## Formation energies across crystals of three elements

We ran PBE calculations in VASP 6.6.1 on 10 crystals of three elements, and the table shows the resulting formation energies. While the other values are calculated, the mean atomic mass is read off from the composition given by the formula.

| crystal | structure | mean atomic mass (u) | formation energy (eV/atom) |
|---|---|---|---|
| Si8GeC3 | Cm | 28 | 0.357 |
| CaHfH6 | R-3m | 28 | -0.289 |
| Ti6NbN7 | R-3m | 34 | -1.634 |
| Ti7Al4Cu3 | P4mm | 45 | -0.266 |
| NiSbO3 | P4mm | 46 | -0.863 |
| CrCo2Cu | R-3m | 58 | 0.148 |
| GeSn3C4 | Pm | 60 | 0.760 |
| Cs2PbCl6 | Fm-3m | 76 | -1.378 |
| Ta2NbN3 | R32 | 83 | -1.162 |
| Y3Ni3Sb4 | I-43d | 93 | -0.811 |

The highest formation energy in the table belongs to GeSn3C4 (0.760 eV/atom), and the lowest to Ti6NbN7 (-1.634 eV/atom). We could not find any clear connection between the mean atomic mass and the formation energy in these crystals.